**Band gaps of crystals of space group R3m that contain phosphorus from calculation**

For 10 crystals of space group R3m that contain phosphorus I calculated the band gaps with r2SCAN, running the calculations in GPAW. The results are in the table that follows. The geometries were fixed in advance by a relaxation with PBE, and these calculations used them as they were. The mean atomic mass is not a result of the calculations. It follows from the formula.

```
crystal,band gap (eV),mean atomic mass (u)
Ga3InBi3P,0.0,122.7
GaInSbP,0.0,84.3
AlGaSbP,0.7,62.4
Ga2AsP,1.2,61.3
AlInP2,1.7,50.9
GaCuPCl,1.8,49.9
ZnSiAsP,0.0,49.8
AlGa3P4,1.9,45.0
Li2ZnCdP2,1.3,42.3
GaAlP2,1.9,39.7
```

A larger band gap usually goes with a lower mean atomic mass here. Ga2AsP and ZnSiAsP go against this: with 1.2 eV against 0.0 eV, Ga2AsP has the larger band gap, while its mean atomic mass (61.3 u) is higher than that of ZnSiAsP (49.8 u). The 4 crystals that contain aluminium have a mean band gap of 1.5 eV, the others one of 0.7 eV. These calculations cannot tell us whether every one of these crystals can actually be made. Some are known only on paper.